Maximum atomic spin moment and density of states near the Fermi level of crystals of four elements

The following 11 crystals of four elements were calculated with PBE in SIESTA, and the table reports their maximum atomic spin moment and density of states near the Fermi level.

| crystal | structure | max. spin moment of an atom (μB) | DOS within 0.2 eV of the Fermi level (states/eV per atom) |
|---|---|---|---|
| Y2MnFeO6 | P4/mmm | 3.13 | 0.29 |
| Fe2Co2Ni3Pt | P4mm | 2.89 | 0.69 |
| Sr2MnCoO6 | Fm-3m | 2.70 | 0.69 |
| ZrTi2Cr2N5 | R3m | 2.27 | 0.35 |
| AlFe3Mo3Ge | Pm | 2.25 | 0.72 |
| CaCoSO | Cmcm | 2.25 | 0.59 |
| Cr3Ga2Fe3C2 | P-4m2 | 1.71 | 0.77 |
| TiNbAl3Co | Amm2 | 0.94 | 0.74 |
| CaRu2SnO6 | R32 | 0.88 | 0.60 |
| Ti4CrFe2Ir | R3m | 0.45 | 0.59 |
| CdCu2SnO4 | P4mm | 0.03 | 0.30 |

Among the crystals listed, Cr3Ga2Fe3C2 has the highest density of states near the Fermi level, at 0.77 states/eV per atom, while Y2MnFeO6 has the lowest, at 0.29 states/eV per atom. No clear relation between the maximum atomic spin moment and the density of states near the Fermi level is apparent in this table. A mean density of states near the Fermi level of 0.68 states/eV per atom is found for the 4 crystals that contain cobalt, against 0.52 states/eV per atom for all other entries.